For 12 crystals of space group P4/mmm we have calculated the density of states near the Fermi level, density and formation energy with r2SCAN, and the runs were done in GPAW. The results are tabulated below.

| crystal | DOS within 0.2 eV of the Fermi level (states/eV per atom) | density (g/cm³) | formation energy (eV/atom) |
|---|---|---|---|
| K2SnPbH6 | 0.089 | 4.0 | 0.078 |
| Al5AgWMo | 0.133 | 7.1 | −0.094 |
| ZnGeTe2 | 0.206 | 6.6 | −0.125 |
| ZrHfRu4Si4 | 0.360 | 8.4 | −0.796 |
| Al5Pt | 0.362 | 5.9 | −0.321 |
| TlCu4Se3 | 0.368 | 7.4 | −0.240 |
| CoRuSi2 | 0.428 | 7.8 | −0.416 |
| ZrTaSi2 | 0.485 | 7.5 | −0.392 |
| HfTaRu4Si4 | 0.486 | 9.6 | −0.561 |
| GaInBi2 | 0.492 | 9.2 | 0.161 |
| TiTa4Ru5 | 0.826 | 13.7 | −0.442 |
| HfTa2NbMo4 | 0.958 | 12.4 | −0.114 |

Density and density of states near the Fermi level broadly go together here: a higher density usually comes with a higher density of states near the Fermi level. It does not hold for Al5AgWMo against Al5Pt: density 7.1 g/cm³ against 5.9 g/cm³, but density of states near the Fermi level 0.133 states/eV per atom against 0.362 states/eV per atom, so the density of states near the Fermi level of Al5AgWMo is lower. Mean density: 10.8 g/cm³ for the 4 crystals that contain tantalum, 7.0 g/cm³ for all the others.